### Outward shift of the neighbours, defect formation energy and maximum gap near the Fermi level of point defects in crystals that contain aluminium, calculated values

Using VASP 6.6.1 at the PBEsol level, I obtained the outward shift of the neighbours, defect formation energy and maximum gap near the Fermi level of 16 point defects in crystals that contain aluminium, as listed below.

| crystal | crystal structure | defect | mean outward shift of neighbours (Å) | defect formation energy (eV) | max. gap near the Fermi level (eV) |
|---|---|---|---|---|---|
| AlGaO3 | R-3 | Al vacancy, cell of 39 atoms | 0.189 | 12.21 | 3.715 |
| MgAlInO4 | Imma | Al vacancy, cell of 27 atoms | 0.314 | 11.33 | 2.071 |
| AlBN2 | Pm | B vacancy, cell of 31 atoms | 0.362 | 5.09 | 1.626 |
| MnAlInO4 | Imma | O vacancy (next to 2 Al, 1 In and 1 Mn), cell of 27 atoms | -0.028 | 4.74 | 1.089 |
| Al2GaIn2N5 | R3m | In-on-Al antisite (site 1 of 2), cell of 30 atoms | 0.205 | 2.69 | 0.623 |
| AlGa2As2P | I-4m2 | P-on-Ga antisite, cell of 30 atoms | 0.041 | 2.45 | 0.533 |
| ScAlMgO4 | R3m | Al-on-Sc antisite, cell of 28 atoms | -0.129 | 2.07 | 3.593 |
| GaAlN2 | P3m1 | Ga-on-Al antisite, −2% biaxial strain in the (0001) plane, cell of 36 atoms | 0.045 | 1.82 | 2.852 |
| Al2Ga3InN6 | P3m1 | N vacancy (site 1 of 6), cell of 35 atoms | -0.101 | 1.18 | 1.804 |
| AlGa4AsP4 | Cm | As-on-P antisite (site 1 of 4), cell of 30 atoms | 0.065 | 0.24 | 1.369 |
| AlGa6As7 | R3m | Al-on-Ga antisite (site 1 of 6), cell of 42 atoms | 0.004 | -0.21 | 0.596 |
| ScAl4InN6 | P3m1 | Sc-on-Al antisite (site 3 of 4), cell of 36 atoms | 0.143 | -0.44 | 1.743 |
| AlGaIn2O6 | R3 | Ga-on-In antisite (site 2 of 2), cell of 40 atoms | -0.112 | -0.55 | 2.125 |
| AlGa4In3N8 | Pm | Al-on-Ga antisite (site 2 of 4), cell of 32 atoms | -0.045 | -1.59 | 0.805 |
| Zn2Al3GaO8 | Cm | Al-on-Zn antisite (site 2 of 2), cell of 28 atoms | -0.150 | -1.90 | 2.565 |
| InAlN2 | P3m1 | Al-on-In antisite, cell of 36 atoms | -0.197 | -3.24 | 1.103 |

The defect formation energy ranges from -3.24 eV for the Al-on-In antisite in InAlN2 up to 12.21 eV for the Al vacancy in AlGaO3. Crystals with a higher defect formation energy mostly have a larger outward shift of the neighbours as well. Not every pair follows this. For the O vacancy in MnAlInO4 the defect formation energy is 4.74 eV and for the Sc-on-Al antisite in ScAl4InN6 it is -0.44 eV, so the O vacancy in MnAlInO4 has the higher defect formation energy, yet the outward shift of the neighbours of the O vacancy in MnAlInO4, -0.028 Å, is smaller than that of the Sc-on-Al antisite in ScAl4InN6, 0.143 Å. I average the defect formation energy separately: 4.65 eV for the 6 crystals that contain oxygen, and 0.80 eV for the rest.

The defect energies are for neutral defects, with atoms exchanged with the pure elements.